# Computed volume per atom, effective hole mass, minimum direct gap and formation energy for crystals of space group Imm2

We calculate volume per atom, effective hole mass, minimum direct gap and formation energy for 9 crystals of space group Imm2 with PBE+D3, running CP2K, and list the results below.

<table>
<tr><th>crystal</th><th>volume per atom (Å³)</th><th>hole mass (mₑ)</th><th>minimum direct gap (eV)</th><th>formation energy (eV/atom)</th></tr>
<tr><td>MgSiO3</td><td>8.8</td><td>1.22</td><td>4.2</td><td>-2.611</td></tr>
<tr><td>Al3AsP2</td><td>21.3</td><td>0.31</td><td>1.6</td><td>-0.582</td></tr>
<tr><td>MgZn2Se3</td><td>23.8</td><td>0.31</td><td>1.7</td><td>-0.875</td></tr>
<tr><td>Al4GaAs5</td><td>23.3</td><td>0.20</td><td>1.5</td><td>-0.475</td></tr>
<tr><td>ZnCd4Se5</td><td>27.5</td><td>0.16</td><td>0.6</td><td>-0.656</td></tr>
<tr><td>ZnCd4Te5</td><td>33.7</td><td>0.14</td><td>0.7</td><td>-0.537</td></tr>
<tr><td>Al2Ga3Sb3P2</td><td>25.8</td><td>0.12</td><td>0.3</td><td>-0.274</td></tr>
<tr><td>Al3Ga2Sb4As</td><td>28.4</td><td>0.11</td><td>0.6</td><td>-0.208</td></tr>
<tr><td>Al3In2Sb4As</td><td>30.7</td><td>0.09</td><td>0.4</td><td>-0.180</td></tr>
</table>

The minimum direct gap spans from 0.3 eV for Al2Ga3Sb3P2 to 4.2 eV for MgSiO3. We see a general tendency for a larger effective hole mass to go with a larger minimum direct gap. ZnCd4Se5 and ZnCd4Te5 do not fit the tendency. With the larger effective hole mass (0.16 mₑ against 0.14 mₑ), ZnCd4Se5 still has the smaller minimum direct gap (0.6 eV against 0.7 eV). Mean minimum direct gap: 0.4 eV for the 3 crystals that contain antimony, 1.7 eV for all others.